# Table of minimum direct gaps for crystals that contain silicon

Scope: 13 crystals that contain silicon. Quantities: minimum direct gaps. Method: WC, run in Quantum ESPRESSO. The geometries used here come from an earlier relaxation with PBE. Mean atomic mass is derived from the formula, not from the calculations.

```
crystal             minimum direct gap (eV)  mean atomic mass (u)
SiGe (wurtzite)                       0.333                 50.36
Si4GePbN8 (R3m)                       0.919                 36.02
TiSiO4 (Cmmm)                         1.056                 23.32
SiGeSn2O8 (Cmm2)                      1.057                 38.84
ZrSi4GeN8 (R3m)                       1.262                 27.73
HfTiSi2O8 (I-4m2)                     2.681                 34.21
HfSi2SnO8 (C2)                        3.401                 40.11
TiSiO4 (P2)                           3.877                 23.32
ZrHfSiGeO8 (I-4m2)                    4.615                 41.54
SiO2 (rutile)                         4.987                 20.03
SiO2 (P6_222)                         5.626                 20.03
SiO2 (C222_1)                         5.629                 20.03
SiO2 (P3_221)                         5.936                 20.03
```

Most crystals with a higher mean atomic mass show a smaller minimum direct gap. Compare ZrHfSiGeO8 and TiSiO4 (Cmmm). The mean atomic mass is 41.54 u for ZrHfSiGeO8 and 23.32 u for TiSiO4 (Cmmm), and the minimum direct gap is 4.615 eV for ZrHfSiGeO8 and 1.056 eV for TiSiO4 (Cmmm). The crystal with the higher mean atomic mass thus has the larger minimum direct gap, against the tendency. Of all entries, SiO2 (P3_221) has the largest minimum direct gap (5.936 eV). The smallest belongs to SiGe (0.333 eV). Averaged over the 10 crystals that contain oxygen, the minimum direct gap is 3.886 eV. Over the remaining crystals it is 0.838 eV.